Using SevenNet 0.13.0 with SevenNet-l3i5, the elastic constant C11 and Poisson's ratio were calculated for 11 crystals that contain zinc. The table shows the results. Mean atomic masses come straight from the formula, not from the calculations.

\begin{tabular}{lrrr}
\hline
crystal & mean atomic mass (u) & C11 (GPa) & Poisson's ratio \\
\hline
Mg3ZnSi4N8 (R-3m) & 22.67 & 465 & 0.2688 \\
MgZnAl4O8 (F-43m) & 23.26 & 264 & 0.2839 \\
Ca4ZnO5 (R-3m) & 30.57 & 174 & 0.3383 \\
Sc2ZnO4 (spinel) & 31.33 & 214 & 0.2973 \\
Sc2ZnGeN4 (P-6m2) & 35.49 & 206 & 0.3889 \\
ScZn4InO7 (P6\_3/mmc) & 41.02 & 209 & 0.3449 \\
Sc2ZnAl (P4/mmm) & 45.57 & 103 & 0.3606 \\
SrZnO2 (R-3m) & 46.25 & 78 & 0.3873 \\
Zn3CdO4 (P-43m) & 46.57 & 142 & 0.3843 \\
ScVZn2 (P4/mmm) & 56.66 & 118 & 0.3741 \\
Mg2Zn2AgAu (P-6m2) & 80.70 & 116 & 0.4244 \\
\hline
\end{tabular}

A higher elastic constant C11 mostly goes with a lower mean atomic mass in this table. The tendency does not hold for ScZn4InO7 and Ca4ZnO5: ScZn4InO7 has the higher elastic constant C11, 209 GPa against 174 GPa, but a higher mean atomic mass, 41.02 u against 30.57 u. Take ScVZn2 (elastic constant C11 118 GPa, mean atomic mass 56.66 u) and Mg2Zn2AgAu (elastic constant C11 116 GPa, mean atomic mass 80.70 u): nearly the same elastic constant C11, but clearly different mean atomic mass.